Listed below are 13 crystals that contain oxygen with their band gap, density and mean nearest-neighbour distance, as obtained from PBE+U calculations in Quantum ESPRESSO 7.5. Mean atomic masses are taken from the formulas, not from the calculations.

```
crystal     structure  mean atomic mass (u)  band gap (eV)  density (g/cm³)  mean nearest-neighbour distance (Å)
TiSiO4          F-43m                 23.32           4.21              1.8                                 1.66
HfSiO4          F-43m                 45.10           4.71              3.2                                 1.69
ZrSiO4          F-43m                 30.55           4.89              2.1                                 1.69
V2BiSbO8         P422                 46.72           1.15              6.1                                 1.87
TiO2         I4_1/amd                 26.62           2.37              3.8                                 1.95
TiO2           rutile                 26.62           2.06              4.1                                 1.97
SrTi2PbO6        I4mm                 48.65           2.35              6.4                                 2.05
BaSrTi2O6        P4mm                 41.67           2.16              5.4                                 2.12
Ca2TiPbO6       Fm-3m                 43.12           1.87              5.3                                 2.15
KLaHfTiO6       F-43m                 50.04           2.64              6.3                                 2.16
ZnO         rock salt                 40.69           1.08              6.6                                 2.17
Sr2TiPbO6       Fm-3m                 52.63           1.60              6.3                                 2.17
BaSrHfTiO6      F-43m                 54.73           2.75              6.7                                 2.18
```

Across the table, the density ranges from 1.8 g/cm³ for TiSiO4 to 6.7 g/cm³ for BaSrHfTiO6. A larger mean nearest-neighbour distance mostly goes with a higher density in this set. Against the trend, TiO2 (rutile), although its mean nearest-neighbour distance (1.97 Å) is larger than that of V2BiSbO8 (1.87 Å), has a density of 4.1 g/cm³, which is lower than the 6.1 g/cm³ of V2BiSbO8. Averaged over the 3 crystals that contain silicon, the density is 2.4 g/cm³. Over the others it is 5.7 g/cm³.